# Table of maximum atomic spin moment and outward shift of the neighbours for point defects in crystals that contain iron

Calculations with r2SCAN in the unnamed plane-wave code gave maximum atomic spin moment and outward shift of the neighbours for 12 point defects in crystals that contain iron. The table collects the results.

```
crystal       crystal structure                                               defect  max. spin moment of an atom (μB)  mean outward shift of neighbours (Å)
FeBO3                      R-3c                   B-on-Fe antisite, cell of 40 atoms                              3.93                                 -0.07
FeSbO4                    I-4m2  O vacancy (next to 2 Fe and 1 Sb), cell of 35 atoms                              3.83                                  0.03
BiFeO3                      R3c                         Bi vacancy, cell of 39 atoms                              3.73                                  0.17
NbFeF6                    Fm-3m                         Fe vacancy, cell of 31 atoms                              3.68                                  0.13
CaFeSeO                    Pnma                         Fe vacancy, cell of 31 atoms                              3.59                                  0.27
Sr2Fe2Se2OF2             I4/mmm                         Sr vacancy, cell of 35 atoms                              3.58                                  0.23
Sr2FeO3                    Immm                         Fe vacancy, cell of 29 atoms                              3.35                                  0.25
Fe7Pt                     Im-3m          Fe vacancy (next to 8 Fe), cell of 31 atoms                              3.08                                 -0.09
FeCo                     P2_1/m                  Fe-on-Co antisite, cell of 32 atoms                              2.90                                  0.01
ThAl8Fe4                 I4/mmm   Fe-on-Al antisite (14-fold site), cell of 26 atoms                              2.86                                 -0.03
ZrFe4P2                P4_2/mnm                         Fe vacancy, cell of 27 atoms                              2.62                                 -0.06
LiLa2FeO6                   R-3                         Fe vacancy, cell of 39 atoms                              2.45                                  0.03
```

Across this table, knowing the maximum atomic spin moment of a crystal says little about its outward shift of the neighbours. Split the table by whether the crystals contain oxygen. The 7 that do have a mean maximum atomic spin moment of 3.49 μB. The others have a mean of 3.03 μB. The maximum atomic spin moment is largest for the B-on-Fe antisite in FeBO3 (3.93 μB). It is smallest for the Fe vacancy in LiLa2FeO6 (2.45 μB).